Using VASP 6.6.1 at the r2SCAN level, we obtain the change in volume per atom, distance to the site's neighbours and density of states near the Fermi level of 10 point defects in crystals that contain silver, listed in the table.

| crystal | crystal structure | defect | change in volume (%) | mean distance to neighbours (Å) | DOS within 0.4 eV of the Fermi level (states/eV per atom) |
|---|---|---|---|---|---|
| Zr2Ag | I4/mmm | 11.1% In | 1.09 | 3.135 | 0.72 |
| NiAg2Sn | P4/nmm | 6.25% Cd | 0.71 | 2.929 | 0.41 |
| Al5Ag | C2/m | In-doped, cell of 36 atoms | 1.54 | 2.917 | 0.33 |
| CsAgF3 | I4/mcm | Ba-doped, cell of 30 atoms | −0.44 | 2.956 | 0.29 |
| In3Ag12Au | Pmmm | 8.33% Cd | 1.13 | 2.973 | 0.28 |
| Ag2Au | CdI2 type | 25% In | 5.75 | 3.006 | 0.27 |
| Ag | fcc | 6.25% Pt | −1.04 | 2.879 | 0.27 |
| Al4Ag3 | R3m | Hg-doped, cell of 28 atoms | 1.40 | 2.902 | 0.26 |
| Mg4CdAg5 | P4/mmm | 6.25% In | 0.37 | 2.905 | 0.24 |
| Ag2F | CdI2 type | Au-doped, cell of 27 atoms | 0.41 | 2.726 | 0.11 |

The distance to the site's neighbours and the density of states near the Fermi level tend to move together: where the distance to the site's neighbours is larger, the density of states near the Fermi level is usually higher too. A case that does not fit is the comparison of Ag2Au with 25% In (distance to the site's neighbours 3.006 Å, density of states near the Fermi level 0.27 states/eV per atom) with In-doped Al5Ag (distance to the site's neighbours 2.917 Å, density of states near the Fermi level 0.33 states/eV per atom), where the larger distance to the site's neighbours is accompanied by a lower density of states near the Fermi level. The density of states near the Fermi level spans from 0.11 states/eV per atom for Au-doped Ag2F to 0.72 states/eV per atom for Zr2Ag with 11.1% In.